# Elastic constant C12, volume per atom and density in crystals that contain lead

The table lists the elastic constant C12, volume per atom and density of 11 crystals that contain lead. All values were calculated with MACE-MPA-0 in MACE.

```
crystal      structure  C12 (GPa)  volume per atom (Å³)  density (g/cm³)
ScPb2AsO6       P4/mmm        101                 13.08             8.00
CaSn2PbO6       P4/mmm         87                 13.66             7.06
CaZrTiPbO6        P4mm         87                 13.79             5.81
Sr2TiPbO6        Fm-3m         82                 13.89             6.29
CoCuRePb         F-43m        179                 15.05            14.23
TaPb2BiO6          R-3         94                 15.62             9.57
Mg3Pb2As2O2     I4/mmm         63                 19.09             6.47
LiSiPb        P6_3/mmc         69                 21.70             6.18
CaCu2PbSe4      P4/mmm         34                 24.02             5.97
ThPbBr6          P-31c          6                 39.15             4.87
HgPbTe2          P-4m2         25                 43.25             6.36
```

There is a negative tendency. Where the elastic constant C12 is higher, the volume per atom is mostly smaller. Not every pair fits. For CoCuRePb the elastic constant C12 is 179 GPa and the volume per atom is 15.05 Å³. For CaSn2PbO6 they are 87 GPa and 13.66 Å³. The volume per atom of CoCuRePb is larger, although its elastic constant C12 is higher. Of all entries, CoCuRePb has the highest elastic constant C12: 179 GPa. At the other end is ThPbBr6, with 6 GPa.